This table gives band gaps for 6 crystals of space group Immm. They were computed in Quantum ESPRESSO 7.5 at the rVV10 level. All calculations use crystal structures relaxed previously with PBE. The mean atomic mass is taken from the formula rather than from the calculations.

| crystal | band gap (eV) | mean atomic mass (u) |
|---|---|---|
| Ti2NbN3 | 0.00 | 38.44 |
| Hf2TiN3 | 0.00 | 74.48 |
| Sc2AlN3 | 0.55 | 26.49 |
| Sc4InN5 | 0.63 | 36.47 |
| Sc2GaN3 | 0.90 | 33.61 |
| Sc2InN3 | 1.14 | 41.13 |

Replacing one element with the next heavier one of its group raises the band gap each time: Sc2AlN3 0.55 eV, Sc2GaN3 0.90 eV, Sc2InN3 1.14 eV. Within this table, the mean atomic mass does not follow the band gap in any clear way.